Results for crystals that contain tellurium: Poisson's ratio, density and shear modulus

For 15 crystals that contain tellurium we calculated Poisson's ratio, density and shear modulus with LDA, using CP2K 2026.2, and collected the results in the table.

| crystal | Poisson's ratio | density (g/cm³) | shear modulus (GPa) |
|---|---|---|---|
| Hg4TeS3 (P-43m) | 0.3906 | 7.92 | 14.1 |
| Hg4TeSe3 (P3m1) | 0.3797 | 8.19 | 13.9 |
| Hg5TeSe4 (I-4m2) | 0.3795 | 8.21 | 14.3 |
| Cd2TeSe (P3m1) | 0.3627 | 5.87 | 14.9 |
| Cd4TeSe3 (Pmm2) | 0.3623 | 5.84 | 16.1 |
| Cd2TeSe (Pmn2_1) | 0.3572 | 5.89 | 15.8 |
| GaAgTe2 (I-42d) | 0.3359 | 6.11 | 19.8 |
| AlSbTe2Se (R3m) | 0.2989 | 6.01 | 18.0 |
| GaInGe2Te6 (P312) | 0.2749 | 6.16 | 15.4 |
| GaTlGe2Te2 (R3m) | 0.2462 | 6.53 | 20.5 |
| Sn2TeS (R-3m) | 0.2458 | 6.20 | 34.2 |
| Bi2Sb2Te5S (Cm) | 0.2453 | 7.16 | 23.9 |
| Ge2SnTe2Se (P3m1) | 0.2359 | 6.39 | 28.9 |
| Ge2Sn4Te3Se3 (P2/m) | 0.2259 | 6.47 | 37.6 |
| ZrTe2 (CdI2 type) | 0.2173 | 6.72 | 24.0 |

No crystal here exceeds the density of Hg5TeSe4, which is 8.21 g/cm³, and none falls below that of Cd4TeSe3, which is 5.84 g/cm³. In this table, the density and the shear modulus are not related in any clear way. For the 3 crystals that contain mercury, the mean density is 8.11 g/cm³. For all other crystals it is 6.28 g/cm³.